**Calculated formation energy and density of states near the Fermi level for crystals that contain silicon**

For 14 crystals that contain silicon, formation energy and density of states near the Fermi level were calculated with r2SCAN, using VASP. The table gives the results.

| crystal | structure | formation energy (eV/atom) | DOS within 0.2 eV of the Fermi level (states/eV per atom) |
|---|---|---|---|
| NiIrSi4 | R-3m | -0.440 | 0.184 |
| Si3Sn | C2 | 0.284 | 0.122 |
| Ti3PtSi4 | Pm | -0.600 | 0.556 |
| NbMoSi2 | R-3m | 0.026 | 0.821 |
| Ti3TaSi2Ge2 | Pmmm | -0.396 | 0.531 |
| Nb4WSi5 | R-3m | -0.067 | 0.593 |
| Pd2Si3Ge | F222 | 0.103 | 0.373 |
| HfTiNb2Si4 | R3m | -0.382 | 0.569 |
| TiVSi2 | Pmm2 | -0.409 | 0.545 |
| ThPt2Si2 | P4/nmm | -1.199 | 0.302 |
| TiIrSi2 | Pmc2_1 | -0.554 | 0.559 |
| ZrTiSi3Ge | C2 | -0.461 | 0.337 |
| ThOsSi3 | I4mm | -0.698 | 0.319 |
| Ca6SiSnN2 | Fm-3m | -0.851 | 0.754 |

Here the formation energy varies without a clear connection to the density of states near the Fermi level. Averaged over the 3 crystals that contain niobium, the density of states near the Fermi level comes to 0.661 states/eV per atom. Over the others it comes to 0.417 states/eV per atom. The density of states near the Fermi level ranges from 0.122 states/eV per atom for Si3Sn to 0.821 states/eV per atom for NbMoSi2.